For 7 point defects in crystals that contain iron, we calculated the maximum atomic spin moment and distance to the site's neighbours with PBE, using GPAW, and the results are collected in the table below.

| crystal | crystal structure | defect | max. spin moment of an atom (μB) | mean distance to neighbours (Å) |
|---|---|---|---|---|
| MnIn2FeO6 | P-6m2 | 16.7% Cl | 3.857 | 2.839 |
| Fe3Ni3Pt2 | P-4m2 | 16.7% Ga | 2.907 | 2.660 |
| FeSi | P2_13 | As-doped, cell of 32 atoms | 0.123 | 2.603 |
| Fe | bcc | 3.12% Hf | 2.330 | 2.569 |
| FeTeSe | Pmn2_1 | 25% Mn | 1.422 | 2.502 |
| ScFeO3 | R32 | Pt-doped, cell of 40 atoms | 3.966 | 2.051 |
| SrFeNO2 | P4/mmm | 25% C | 2.231 | 1.801 |

The values of the maximum atomic spin moment span from 0.123 μB, found for As-doped FeSi, to 3.966 μB, found for Pt-doped ScFeO3. Across these crystals, knowing the distance to the site's neighbours says little about the maximum atomic spin moment. The 3 crystals that contain oxygen have a mean maximum atomic spin moment of 3.351 μB, while the others average 1.696 μB. As-doped FeSi and Fe with 3.12% Hf have nearly the same distance to the site's neighbours (2.603 Å and 2.569 Å), but their maximum atomic spin moment differs clearly, at 0.123 μB and 2.330 μB.